### Computed static permittivity, Poisson's ratio, electronic permittivity and bulk modulus of crystals of 5 elements

For 8 crystals of 5 elements, static permittivity, Poisson's ratio, electronic permittivity and bulk modulus were computed with PBEsol, using the unnamed code, and are collected below.

| crystal | structure | static relative permittivity | Poisson's ratio | electronic relative permittivity | bulk modulus (GPa) |
|---|---|---|---|---|---|
| Ba4I2BrClF4 | I4mm | 9.39 | 0.2825 | 3.47 | 30 |
| AlAgSiTeSe3 | P1 | 10.54 | 0.2715 | 8.33 | 37 |
| AlAgSiTe2Se2 | C2 | 11.16 | 0.2723 | 9.03 | 36 |
| Mg3ZnSiSnO8 | R3m | 11.50 | 0.3091 | 3.75 | 161 |
| Al4GaInAs2P4 | C2 | 11.94 | 0.2747 | 9.66 | 78 |
| Cs4Ca4SbAs2P | I4mm | 13.27 | 0.2850 | 6.25 | 21 |
| BaSrCu2S2F2 | P4mm | 13.47 | 0.2931 | 5.70 | 73 |
| Li2YSbTe3Se | Pm | 32.40 | 0.2642 | 12.30 | 35 |

At the top of the range sits Mg3ZnSiSnO8, with a Poisson's ratio of 0.3091. Li2YSbTe3Se is at the bottom with 0.2642. As a rule, though with exceptions, the Poisson's ratio is lower in crystals whose electronic permittivity is higher.

Not every pair follows the tendency. The electronic permittivity of Al4GaInAs2P4 is higher than that of AlAgSiTeSe3 (9.66 versus 8.33), while its Poisson's ratio of 0.2747 is higher than the 0.2715 of AlAgSiTeSe3. Those that contain selenium, 3 in number, average a Poisson's ratio of 0.2693. For the other crystals the mean is 0.2889.